# Crystals of three elements: calculated median optical transition energy, refractive index at 589 nm and onset of strong absorption

We calculated the median optical transition energy, refractive index at 589 nm and onset of strong absorption of 7 crystals of three elements with r2SCAN (shifted to the QSGW gap), using VASP, and the results are collected in the table. Unlike the other columns, the mean atomic mass needs no calculation beyond the chemical formula.

| crystal | structure | median optical transition energy (eV) | refractive index at 589 nm | mean atomic mass (u) | onset of absorption above 10 per μm (eV) |
|---|---|---|---|---|---|
| SiGeO4 | I-4 | 17.35 | 1.430 | 27.5 | 10.686 |
| GeCO4 | I-4 | 16.89 | 1.579 | 24.8 | 10.149 |
| PbTiO3 | P4mm | 8.93 | 2.276 | 60.6 | 5.672 |
| GeSiO3 | cubic perovskite | 7.79 | 2.414 | 29.7 | 4.172 |
| TiGeO3 | cubic perovskite | 6.04 | 2.876 | 33.7 | 4.070 |
| MgSiAs2 | I-42d | 5.03 | 3.212 | 50.6 | 3.045 |
| Ge3PbTe4 | R3m | 2.51 | 5.124 | 116.9 | 1.264 |

The order by median optical transition energy is the order by refractive index at 589 nm turned around, for every crystal in the table. No crystal in the table exceeds Ge3PbTe4 in refractive index at 589 nm, which reaches 5.124 there, and none falls below SiGeO4, at 1.430.